For 11 crystals of space group P-6m2, the density and volume per atom were calculated with PBE in VASP and are given in the table.

| crystal | density (g/cm³) | volume per atom (Å³) |
|---|---|---|
| CsRbMg2F6 | 3.5 | 17.997 |
| NaNbO2 | 5.3 | 11.660 |
| HfMo2N3 | 10.7 | 10.707 |
| Mn2BiBr | 6.6 | 25.012 |
| Cs4SnPBr3 | 3.3 | 52.082 |
| Ca3BiP | 3.2 | 36.838 |
| Mn6PtIr | 12.6 | 11.806 |
| Zr4AlCdC2 | 6.1 | 17.975 |
| In3Cu5 | 8.3 | 16.652 |
| TaInS2 | 7.0 | 21.495 |
| ZrHfMo2N4 | 9.7 | 11.130 |

A larger volume per atom mostly goes with a lower density in this table. TaInS2 and NaNbO2 are one exception to this tendency: TaInS2 has the larger volume per atom (21.495 Å³ against 11.660 Å³), yet its density is higher (7.0 g/cm³ against 5.3 g/cm³).

The higher density of TaInS2 does not come from a smaller volume per atom, since its volume per atom is the larger one. It comes from heavier atoms. The mean atomic mass is 89.97 u for TaInS2 and 36.97 u for NaNbO2. Since density is mass over volume per atom, this settles the comparison. A similar exception appears for Mn2BiBr relative to CsRbMg2F6. Its volume per atom is larger (25.012 Å³ against 17.997 Å³), while its density is higher (6.6 g/cm³ against 3.5 g/cm³). One might expect CsRbMg2F6 to be denser, because its volume per atom is smaller. The atoms of Mn2BiBr are heavier on average, however. Their mean atomic mass is 99.69 u, while that of CsRbMg2F6 is 38.10 u. With density given by mass over volume per atom, this makes Mn2BiBr the denser of the two. Cs4SnPBr3 has the largest volume per atom in the set, 52.082 Å³, while HfMo2N3 has the smallest volume per atom, 10.707 Å³.

PBE usually overestimates volumes slightly. As a result, it slightly underestimates densities.